## Table of mean nearest-neighbour distance and work function: films that contain platinum

Listed below are 8 films that contain platinum with their mean nearest-neighbour distance and work function. All values were calculated with r2SCAN, using VASP.

<table>
<tr><th>crystal</th><th>crystal structure</th><th>film</th><th>mean nearest-neighbour distance (Å)</th><th>work function (eV)</th></tr>
<tr><td>PtO(101)</td><td>P4_2/mmc</td><td>8.0 Å</td><td>2.0103</td><td>5.52</td></tr>
<tr><td>PdPtSi2(010)</td><td>P2_1/m</td><td>3.6 Å</td><td>2.4053</td><td>5.06</td></tr>
<tr><td>PtIrSiGe(100)</td><td>Pmn2_1</td><td>5.4 Å</td><td>2.3891</td><td>4.86</td></tr>
<tr><td>MnPt(110)</td><td>P4/mmm</td><td>10.1 Å</td><td>2.6715</td><td>4.54</td></tr>
<tr><td>ZrTiPt2Si2(100)</td><td>Pmn2_1</td><td>7.7 Å</td><td>2.4881</td><td>4.50</td></tr>
<tr><td>TiPtSi2(100)</td><td>Pmn2_1</td><td>8.0 Å</td><td>2.4964</td><td>4.42</td></tr>
<tr><td>YPtBi(110)</td><td>half-Heusler</td><td>9.5 Å</td><td>2.8028</td><td>3.60</td></tr>
<tr><td>LaInPt(10-10)</td><td>P-62m</td><td>19.8 Å</td><td>2.9168</td><td>2.88</td></tr>
</table>

A larger work function tends to go with a smaller mean nearest-neighbour distance, though not in every case. PdPtSi2(010) goes against this. Its work function is larger than that of PtIrSiGe(100) (5.06 eV against 4.86 eV), yet its mean nearest-neighbour distance is larger (2.4053 Å against 2.3891 Å). At the top of the range in work function stands PtO(101), with 5.52 eV. At the bottom stands LaInPt(10-10), with 2.88 eV.